Calculated maximum shift of a host atom and outward shift of the neighbours of point defects in crystals that contain cadmium

The table below lists the maximum shift of a host atom and outward shift of the neighbours of 13 point defects in crystals that contain cadmium, which we calculate with PET-OMAD-S in UPET.

```
crystal,crystal structure,defect,max. shift of a host atom (Å),mean outward shift of neighbours (Å)
Zn2CdSeS2,Imm2,"Zn-on-Cd antisite, cell of 30 atoms",0.151,-0.150
CdPbTe2,R-3m,"Pb-on-Cd antisite, cell of 28 atoms",0.157,0.141
Cd3Hg3Te5S,Cm,"Te vacancy (site 3 of 5), cell of 35 atoms",1.418,-0.145
CdPbSeS,R3m,"Se-on-S antisite, cell of 28 atoms",0.077,0.062
CdTe,wurtzite,"Te vacancy, cell of 35 atoms",1.296,-0.404
Cd2Rh,P4/mmm,"Rh-on-Cd antisite, −0.8% biaxial strain in the (001) plane, cell of 24 atoms",0.310,-0.123
Cd4Se3S,Pm-3m,"Se vacancy, cell of 31 atoms",0.277,0.064
Cd7HgTe2Se6,Amm2,"Se vacancy (site 4 of 4), cell of 31 atoms",0.728,-0.291
MgCd3S4,Amm2,"S vacancy (next to 4 Cd), cell of 31 atoms",0.549,-0.403
CdPb2SeS2,P3m1,"Se-on-Pb antisite (next to 6 S), cell of 24 atoms",0.451,-0.078
Cd3TeSe2,Cmc2_1,"Te vacancy, cell of 35 atoms",1.067,-0.389
In2CdSnO4,Pmm2,"In-on-Sn antisite, cell of 32 atoms",0.073,0.065
Cd2TeS,P-4m2,"Te vacancy, cell of 31 atoms",0.801,-0.192
```

The maximum shift of a host atom is largest for the Te vacancy in Cd3Hg3Te5S, at 1.418 Å, and smallest for the In-on-Sn antisite in In2CdSnO4, at 0.073 Å. Crystals with a larger maximum shift of a host atom tend to have a smaller outward shift of the neighbours, though the relation is not strict.

The Te vacancy in Cd3Hg3Te5S and the S vacancy in MgCd3S4 go against this tendency: the Te vacancy in Cd3Hg3Te5S has the larger maximum shift of a host atom (1.418 Å against 0.549 Å), yet its outward shift of the neighbours is larger (-0.145 Å against -0.403 Å). The Se-on-Pb antisite in CdPb2SeS2 and the Zn-on-Cd antisite in Zn2CdSeS2 form a further exception: the Se-on-Pb antisite in CdPb2SeS2 has the larger maximum shift of a host atom (0.451 Å against 0.151 Å), yet its outward shift of the neighbours of -0.078 Å is larger than the -0.150 Å of the Zn-on-Cd antisite in Zn2CdSeS2. The 6 crystals that contain tellurium have a mean maximum shift of a host atom of 0.911 Å, the others a mean of 0.270 Å.